On the minimum direct gap and surface energy of films with (110) faces

Calculated values of the minimum direct gap and surface energy are given below for 12 films with (110) faces. They were obtained with LDA, using CP2K 2026.2.

| crystal | crystal structure | film | minimum direct gap (eV) | surface energy (J/m²) |
|---|---|---|---|---|
| CaCl2(110) | fluorite | 9.4 Å | 4.417 | 0.4 |
| TiO2(110) | rutile | 13.0 Å | 1.996 | 0.8 |
| GaN(110) | zinc blende | 6.4 Å | 1.754 | 2.1 |
| CdSe(110) | zinc blende | 8.6 Å | 1.326 | 0.4 |
| ZnO(110) | zinc blende | 9.7 Å | 1.160 | 1.2 |
| PbS(110) | rock salt | 8.3 Å | 1.136 | 0.5 |
| CsKO(110) | half-Heusler | 4.7 Å | 0.964 | 0.2 |
| In2SbAs(110) | I-42d | 8.9 Å | 0.784 | 0.6 |
| CdGeAs2(110) | I-42d | 12.6 Å | 0.761 | 0.7 |
| InN(110) | zinc blende | 5.4 Å | 0.755 | 1.7 |
| InAs(110) | zinc blende | 10.8 Å | 0.604 | 0.6 |
| SnSe(110) | rock salt | 12.6 Å | 0.359 | 0.4 |

The minimum direct gap ranges from 0.359 eV for SnSe(110) to 4.417 eV for CaCl2(110). No clear relation between the surface energy and the minimum direct gap can be discerned in this table.